**Substitution energy, maximum gap near the Fermi level and distance to the site's neighbours across oxygen-doped crystals that contain nitrogen**

We run PBEsol calculations in VASP on 10 oxygen-doped crystals that contain nitrogen and collect their substitution energy, maximum gap near the Fermi level and distance to the site's neighbours in the table below.

| crystal | crystal structure | defect | substitution energy (eV) | max. gap near the Fermi level (eV) | mean distance to neighbours (Å) |
|---|---|---|---|---|---|
| Sc3InN4 | Pmmm | O-doped, cell of 32 atoms | -2.9 | 0.5 | 2.3394 |
| Sc2InN3 | Immm | O-doped, cell of 30 atoms | -2.4 | 1.2 | 2.3222 |
| ScIn3N4 | P3m1 | O-doped, cell of 32 atoms | -2.7 | 0.4 | 2.1780 |
| InAlN2 | Cm | O-doped, +1% biaxial strain in the (10-10) plane, cell of 32 atoms | -1.6 | 0.6 | 2.1208 |
| Ga4As2PN | I-4 | O-doped, cell of 32 atoms | -1.4 | 0.2 | 2.0797 |
| GaAlN2 | P-4m2 | O-doped, cell of 32 atoms | -0.6 | 2.5 | 1.9921 |
| Si2GeN4 | Cc | O-doped, cell of 28 atoms | 0.6 | 2.9 | 1.8615 |
| Si3Sn3N8 | P-6 | O-doped, cell of 28 atoms | -0.9 | 1.0 | 1.8117 |
| Zn4Si3GeN8 | P1 | O-doped, cell of 32 atoms | -0.1 | 2.7 | 1.7459 |
| Si2SnN4 | Cc | O-doped, cell of 28 atoms | -1.1 | 1.0 | 1.7210 |

The substitution energy runs from -2.9 eV for O-doped Sc3InN4 up to 0.6 eV for O-doped Si2GeN4. The table shows a clear tendency. Crystals whose substitution energy is higher mostly have a distance to the site's neighbours that is smaller. Take O-doped Si2GeN4 and O-doped Si2SnN4. The substitution energy of O-doped Si2GeN4 is higher, 0.6 eV against -1.1 eV, but its distance to the site's neighbours, 1.8615 Å, is larger than that of O-doped Si2SnN4, 1.7210 Å. Averaging the substitution energy over the 3 crystals that contain scandium gives -2.7 eV. Over the remaining crystals it gives -0.7 eV.

All defects here carry no charge. Their energies refer to atoms exchanged with the pure elements.